Values of elastic constant C12, lattice thermal conductivity at 300 K and shear modulus for 7 crystals that contain indium. They were calculated in the unnamed code with r2SCAN.

| crystal | C12 (GPa) | lattice thermal conductivity at 300 K (W/(m K)) | shear modulus (GPa) |
|---|---|---|---|
| InCuSe2 (P-4m2) | 32.8 | 8.0 | 23.3 |
| InSb (zinc blende) | 32.8 | 16.1 | 22.1 |
| GaIn2SbAs2 (P3m1) | 36.1 | 9.9 | 29.0 |
| InCuTe2 (I-42d) | 40.5 | 7.9 | 21.9 |
| Al3GaIn2As6 (P3m1) | 45.8 | 20.5 | 37.7 |
| InN (wurtzite) | 109.6 | 130.6 | 56.6 |
| In2CdO4 (spinel) | 127.3 | 16.5 | 47.5 |

Elastic constant C12 and shear modulus tend to rise together. Where the elastic constant C12 is higher, the shear modulus is mostly higher. InCuTe2 goes against this: its elastic constant C12 is higher than that of InCuSe2 (40.5 GPa against 32.8 GPa), yet its shear modulus is lower (21.9 GPa against 23.3 GPa).